This table holds calculated density and mean nearest-neighbour distance for 6 crystals of space group P3m1. The method was rev-vdW-DF2, and the program was VASP. Mean atomic mass is a property of the formula, not an output of the calculations.

| crystal | density (g/cm³) | mean atomic mass (u) | mean nearest-neighbour distance (Å) |
|---|---|---|---|
| Pb2Te5SeC | 7.35 | 127.0 | 2.90 |
| Pt2Te2SeS | 9.62 | 126.1 | 2.59 |
| Nb4TeSe4S3 | 5.85 | 75.9 | 2.57 |
| Mo3Se5S | 6.69 | 79.4 | 2.53 |
| FeReSe2S2 | 7.16 | 77.4 | 2.38 |
| Mn2PBr | 4.27 | 55.2 | 2.35 |

The mean nearest-neighbour distance spans from 2.35 Å for Mn2PBr to 2.90 Å for Pb2Te5SeC. A higher mean atomic mass usually goes with a larger mean nearest-neighbour distance in this table. The trend fails for Mo3Se5S against Nb4TeSe4S3. Mean atomic mass: 79.4 u and 75.9 u. Mean nearest-neighbour distance: 2.53 Å and 2.57 Å. The mean nearest-neighbour distance of Mo3Se5S is smaller despite the higher mean atomic mass.